# How films with (0001) faces compare in surface energy and work function

Here are 7 films with (0001) faces with their surface energy and work function. Every value comes from a PBE calculation run in Quantum ESPRESSO 7.5.

| crystal | crystal structure | film | surface energy (J/m²) | work function (eV) |
|---|---|---|---|---|
| LiMg2(0001) | P6_3/mmc | 15.1 Å | 0.676 | 3.838 |
| La(0001) | hcp | 15.2 Å | 0.747 | 3.152 |
| WSn2(0001) | P6_222 | 15.0 Å | 0.793 | 4.162 |
| ZnIr2Si2(0001) | P-3m1 | 5.5 Å | 1.204 | 5.039 |
| Ni3Sn(0001) | P6_3/mmc | 8.5 Å | 1.368 | 4.730 |
| TiPd3(0001) | P6_3/mmc | 6.8 Å | 1.581 | 4.942 |
| NbCo3(0001) | P6_3/mmc | 8.3 Å | 2.667 | 5.001 |

Of all the crystals here, ZnIr2Si2(0001) has the largest work function (5.039 eV) and La(0001) the smallest (3.152 eV). Look down the table and a trend appears: crystals whose surface energy is higher usually have a work function that is larger. The trend does not hold for TiPd3(0001) and ZnIr2Si2(0001). With 1.581 J/m² against 1.204 J/m², TiPd3(0001) is the one whose surface energy is higher, but its work function is smaller (4.942 eV against 5.039 eV).